Calculations with MACE-MPA-0, performed in MACE, yield the defect formation energy and maximum shift of a host atom of the 12 silicon interstitials in crystals that contain germanium listed below.

```
crystal     crystal structure                             defect  defect formation energy (eV)  max. shift of a host atom (Å)
SiGe                 wurtzite  Si interstitial, cell of 37 atoms                          2.29                           2.57
Si2Ge3Sn3                P3m1  Si interstitial, cell of 33 atoms                          1.81                           2.44
SiGe3                    C2/m  Si interstitial, cell of 33 atoms                          3.12                           1.64
Si5Ge                    C2/m  Si interstitial, cell of 25 atoms                          3.32                           1.39
Si2Ge4SnPb                I-4  Si interstitial, cell of 33 atoms                          1.84                           0.14
Si7Ge                    Amm2  Si interstitial, cell of 33 atoms                          2.85                           0.08
Si4Ge                      C2  Si interstitial, cell of 31 atoms                          2.78                           0.08
Si3Ge                  P2_1/m  Si interstitial, cell of 33 atoms                          2.66                           0.07
Si2Ge                   I-4m2  Si interstitial, cell of 31 atoms                          2.68                           0.07
Si5Ge2Sn                  R3m  Si interstitial, cell of 33 atoms                          2.55                           0.07
Si15Ge                   P3m1  Si interstitial, cell of 49 atoms                          2.62                           0.07
Si11Ge                     Cm  Si interstitial, cell of 37 atoms                          2.49                           0.05
```

The largest maximum shift of a host atom in the table belongs to the Si interstitial in SiGe, with 2.57 Å, and the smallest to the Si interstitial in Si11Ge, with 0.05 Å. For the crystals in the table, the maximum shift of a host atom does not follow the defect formation energy in any evident way. With almost equal defect formation energy, at 1.81 eV for the Si interstitial in Si2Ge3Sn3 and 1.84 eV for the Si interstitial in Si2Ge4SnPb, the two crystals differ distinctly in maximum shift of a host atom, at 2.44 Å and 0.14 Å respectively.

Each defect is neutral, and its energy is computed for atoms exchanged with the pure elements.